Computed values for platinum-doped crystals: maximum atomic spin moment and maximum gap near the Fermi level

This table lists the maximum atomic spin moment and maximum gap near the Fermi level of 8 platinum-doped crystals. All values were calculated with r2SCAN+rVV10 in the unnamed plane-wave code.

| crystal | crystal structure | defect | max. spin moment of an atom (μB) | max. gap near the Fermi level (eV) |
|---|---|---|---|---|
| NiSnF6 | R-3 | Pt-doped, cell of 32 atoms | 1.768 | 2.217 |
| InSe | R3m | Pt-doped, cell of 28 atoms | 0.363 | 0.279 |
| AlCuO2 | P6_3/mmc | Pt-doped, cell of 32 atoms | 0.219 | 1.266 |
| InGaZnO4 | R3m | Pt-doped, cell of 28 atoms | 0.534 | 1.681 |
| ZnO | wurtzite | Pt-doped, cell of 36 atoms | 1.042 | 0.644 |
| MgSe | zinc blende | Pt-doped, cell of 54 atoms | 0.916 | 1.529 |
| GaN | zinc blende | Pt-doped, cell of 54 atoms | 1.125 | 0.664 |
| BiFeO3 | R3c | Pt-doped, cell of 40 atoms | 3.874 | 1.148 |

Now compare maximum atomic spin moment and maximum gap near the Fermi level. In this table there is no clear relation between them.